Computed volume per atom and minimum direct gap of crystals of three elements

We calculated the volume per atom and minimum direct gap of 12 crystals of three elements. The method was r2SCAN, and the program was the unnamed code. The results are in the table.

| crystal | structure | volume per atom (Å³) | minimum direct gap (eV) |
|---|---|---|---|
| Si3GeSn | R3m | 23.4 | 0.223 |
| BaAgAs | P6_3/mmc | 27.8 | 0.338 |
| Ga2SbAs | Pmn2_1 | 25.7 | 0.342 |
| GaIn3P4 | Pmm2 | 24.3 | 1.180 |
| In3BiS6 | P2_1/m | 24.1 | 2.010 |
| YGa4N5 | C2/m | 10.6 | 2.030 |
| ZnMoO4 | P2/c | 10.9 | 2.563 |
| ZrGeO4 | Pmn2_1 | 11.1 | 2.660 |
| SrMg2O3 | Immm | 12.2 | 4.093 |
| Mg2ZnO3 | Immm | 9.4 | 4.411 |
| ZrSi3O8 | P-4m2 | 19.8 | 5.249 |
| MgBe2N2 | P-3m1 | 7.6 | 5.835 |

We saw a tendency in the table. Where the volume per atom was larger, the minimum direct gap was mostly smaller. The tendency failed for ZrSi3O8 and YGa4N5. ZrSi3O8 had a larger volume per atom (19.8 Å³ against 10.6 Å³). But its minimum direct gap of 5.249 eV was larger than the 2.030 eV of YGa4N5. Of all the crystals, MgBe2N2 reached the largest minimum direct gap: 5.835 eV. Si3GeSn had the smallest minimum direct gap: 0.223 eV. The mean minimum direct gap was 4.780 eV for the 3 crystals that contain magnesium. It was 1.844 eV for all other crystals.